Calculations with HSE06+D3(BJ) in VASP give the ionisation energy and minimum direct gap of the 15 films with (110) faces collected in the table. The calculations use structures that had previously been relaxed with PBEsol.

<table>
<tr><th>crystal</th><th>crystal structure</th><th>film</th><th>ionisation energy (eV)</th><th>minimum direct gap (eV)</th></tr>
<tr><td>CuI(110)</td><td>zinc blende</td><td>6.3 Å</td><td>5.748</td><td>2.685</td></tr>
<tr><td>GaCuSe2(110)</td><td>I-42d</td><td>3.9 Å</td><td>6.199</td><td>2.901</td></tr>
<tr><td>LiAsSe2(110)</td><td>C2/m</td><td>10.9 Å</td><td>5.468</td><td>0.940</td></tr>
<tr><td>Zn5Se2S3(110)</td><td>–</td><td>10 Å, Se at the surface</td><td>6.315</td><td>3.251</td></tr>
<tr><td>InAs(110)</td><td>zinc blende</td><td>6.5 Å</td><td>5.272</td><td>1.522</td></tr>
<tr><td>SnC(110)</td><td>zinc blende</td><td>8.9 Å, H-capped</td><td>5.007</td><td>2.693</td></tr>
<tr><td>InSb(110)</td><td>zinc blende</td><td>4.6 Å</td><td>5.164</td><td>1.992</td></tr>
<tr><td>BAs(110)</td><td>–</td><td>14 Å, As at the surface</td><td>5.504</td><td>2.327</td></tr>
<tr><td>LiCl(110)</td><td>rock salt</td><td>14.3 Å</td><td>7.662</td><td>6.383</td></tr>
<tr><td>SiC(110)</td><td>zinc blende</td><td>15.4 Å, H-capped</td><td>5.712</td><td>2.628</td></tr>
<tr><td>CdGeAs2(110)</td><td>I-42d</td><td>6.3 Å</td><td>5.477</td><td>0.973</td></tr>
<tr><td>Zn5S3O2(110)</td><td>–</td><td>10 Å, O at the surface</td><td>6.180</td><td>2.497</td></tr>
<tr><td>SrTe(110)</td><td>rock salt</td><td>14.0 Å</td><td>4.643</td><td>2.324</td></tr>
<tr><td>AlSb(110)</td><td>zinc blende</td><td>6.5 Å</td><td>5.246</td><td>0.892</td></tr>
<tr><td>ZnS(110)</td><td>zinc blende</td><td>3.8 Å</td><td>6.759</td><td>3.988</td></tr>
</table>

As a rule, though not always, the crystals whose minimum direct gap is larger are also those whose ionisation energy is higher. Compare SnC(110) with CdGeAs2(110). The minimum direct gap of SnC(110) is 2.693 eV, that of CdGeAs2(110) 0.973 eV, and yet the ionisation energy of SnC(110) (5.007 eV) is lower than that of CdGeAs2(110) (5.477 eV). Likewise, SrTe(110) and LiAsSe2(110) do not follow the pattern. The minimum direct gap of SrTe(110) is larger than that of LiAsSe2(110) (2.324 eV and 0.940 eV respectively), whereas its ionisation energy is lower (4.643 eV against 5.468 eV). Of all the crystals listed, LiCl(110) has the highest ionisation energy (7.662 eV) and SrTe(110) the lowest (4.643 eV).